Band gap, mean nearest-neighbour distance and formation energy for a set of crystals of space group I-42m

The table lists band gap, mean nearest-neighbour distance and formation energy for 18 crystals of space group I-42m, calculated with PBEsol in GPAW 26.7.0. The mean atomic mass follows directly from the composition and is not a calculation result.

| crystal | band gap (eV) | mean nearest-neighbour distance (Å) | formation energy (eV/atom) | mean atomic mass (u) |
|---|---|---|---|---|
| Cu2HgPbS4 | 0.00 | 2.354 | -0.2484 | 83 |
| Al4Sb3P | 0.99 | 2.498 | -0.2130 | 63 |
| Cu2HgGeTe4 | 0.00 | 2.587 | -0.0996 | 114 |
| SrAl2SnO6 | 0.96 | 1.985 | -2.5190 | 36 |
| KNa2PS4 | 2.45 | 2.382 | -0.9425 | 31 |
| MgAg2SnSe4 | 0.00 | 2.578 | -0.4400 | 84 |
| LaTi2O6 | 0.00 | 1.997 | -2.9452 | 37 |
| KScTi2O6 | 2.06 | 2.040 | -2.9483 | 28 |
| SrTi2PbO6 | 1.85 | 2.097 | -2.7927 | 49 |
| HfTi3O8 | 2.49 | 1.900 | -3.1354 | 38 |
| AlAgHg2Te4 | 0.19 | 2.696 | -0.2314 | 131 |
| In4SbAs2P | 0.00 | 2.603 | -0.1678 | 95 |
| Ag3AsSe4 | 0.00 | 2.473 | -0.0129 | 89 |
| Al3GaTe4 | 0.00 | 2.804 | -0.1131 | 83 |
| TaW14Mo | 0.00 | 2.581 | 0.0717 | 178 |
| Si5GeC2 | 0.00 | 2.059 | 0.2709 | 30 |
| InCd2AuSe4 | 0.00 | 2.604 | -0.4086 | 107 |
| Cu3SbS4 | 0.00 | 2.292 | -0.2675 | 55 |

The mean nearest-neighbour distance ranges from 1.900 Å for HfTi3O8 to 2.804 Å for Al3GaTe4. Mean atomic mass and mean nearest-neighbour distance tend to move together here. Crystals with a higher mean atomic mass mostly show a larger mean nearest-neighbour distance. TaW14Mo and Al3GaTe4 do not follow this tendency. TaW14Mo has the higher mean atomic mass (178 u against 83 u), but its mean nearest-neighbour distance is smaller (2.581 Å against 2.804 Å). The comparison of HfTi3O8 with Si5GeC2 runs against the tendency too: mean atomic mass is 38 u for HfTi3O8 and 30 u for Si5GeC2, so HfTi3O8 has the higher mean atomic mass, but mean nearest-neighbour distance is 1.900 Å for HfTi3O8 and 2.059 Å for Si5GeC2, which makes it smaller for HfTi3O8.